**Calculated volume per atom and density of states near the Fermi level of crystals that contain platinum**

Calculated values of the volume per atom and density of states near the Fermi level are presented for 6 crystals that contain platinum. The calculations were carried out with CP2K at the rev-vdW-DF2 level. The mean atomic mass requires no calculation, as it is fixed by the chemical formula.

```
crystal               volume per atom (Å³)  DOS within 0.2 eV of the Fermi level (states/eV per atom)  mean atomic mass (u)
Ga2Pt (antifluorite)                 18.02                                                      0.434                111.51
PtSi (P2_13)                         15.21                                                      0.227                111.58
PtSe2 (CdI2 type)                    20.92                                                      0.226                117.67
Pt2SiGe (Pmc2_1)                     16.23                                                      0.246                122.72
Pt3TeSe5 (P3m1)                      22.03                                                      0.336                123.08
BaPt2 (cubic Laves)                  21.67                                                      0.619                175.83
```

Pt3TeSe5 shows the largest volume per atom of the set (22.03 Å³). At the other end lies PtSi, with 15.21 Å³. In broad terms, the mean atomic mass tends to be higher where the volume per atom is larger. Comparing Ga2Pt with PtSi illustrates a departure from the trend. With a volume per atom of 18.02 Å³ against 15.21 Å³, Ga2Pt might be expected to follow the pattern, yet its mean atomic mass of 111.51 u is lower than the 111.58 u found for PtSi.